Elastic constant C13 and bulk modulus of crystals that contain hafnium from calculation

Below are 11 crystals that contain hafnium. For each one, UPET calculations at the PET-OMat-S level give the elastic constant C13 and bulk modulus shown.

```
crystal	structure	C13 (GPa)	bulk modulus (GPa)
HfTiAg3	P4mm	90.1	113.8
Hf5P4C	I4/m	43.1	141.8
HfCdN2	I4_1/amd	119.5	170.7
HfCo2Si	P4/mmm	151.0	182.2
Zr3Hf3C2N2	R-3	111.2	185.6
CaHfPt10	P6/mmm	127.8	188.4
HfAlC2	P4/mmm	113.5	199.3
Zr2HfCN2	I4/mmm	111.0	236.4
Zr3HfNb2N6	P3m1	195.4	251.8
HfTa2N3	P-6m2	235.7	289.2
HfTaNb2N4	P-6m2	195.0	315.1
```

Sort the table by bulk modulus, and the elastic constant C13 mostly increases along with it. Zr2HfCN2 and HfCo2Si go against the tendency. The bulk modulus of Zr2HfCN2 is higher (236.4 GPa, compared with 182.2 GPa), and still its elastic constant C13 is lower: 111.0 GPa compared with 151.0 GPa. You find a further exception in Zr3Hf3C2N2 and HfCdN2. Although Zr3Hf3C2N2 has the higher bulk modulus, 185.6 GPa compared with 170.7 GPa for HfCdN2, its elastic constant C13 of 111.2 GPa is lower than the 119.5 GPa of HfCdN2.

Not every crystal here is known to exist. Calculations of this kind do not show which ones can be made.